## The band gaps of crystals that contain zirconium

The table lists the band gaps of 9 crystals that contain zirconium, calculated with r2SCAN in the unnamed plane-wave code. The column of mean atomic mass is derived from the formula alone.

```
crystal	structure	mean atomic mass (u)	band gap (eV)
ZrB	P6_3/mmc	51.0	0.00
ZrSb3	Cu3Au type	114.1	0.00
Zr3TiC4	Pmmm	46.2	0.00
ZrC	rock salt	51.6	0.00
ZrBrN	Pmmn	61.7	2.21
ZrO2	P4_2/mnm	41.1	4.12
ZrO2	P2_1/c	41.1	4.16
KSrZrSbO6	F-43m	43.6	4.19
ZrO2	Pnma	41.1	4.68
```

Crystals that contain oxygen, 4 in number, average 4.29 eV in band gap, while the rest average 0.44 eV. A higher mean atomic mass mostly goes with a smaller band gap. Compared with Zr3TiC4, ZrBrN has a higher mean atomic mass, 61.7 u against 46.2 u, and nevertheless a larger band gap, 2.21 eV against 0.00 eV. KSrZrSbO6 and ZrO2 (P4_2/mnm) break the trend as well: the mean atomic mass of KSrZrSbO6 is higher (43.6 u against 41.1 u), while its band gap is larger (4.19 eV against 4.12 eV).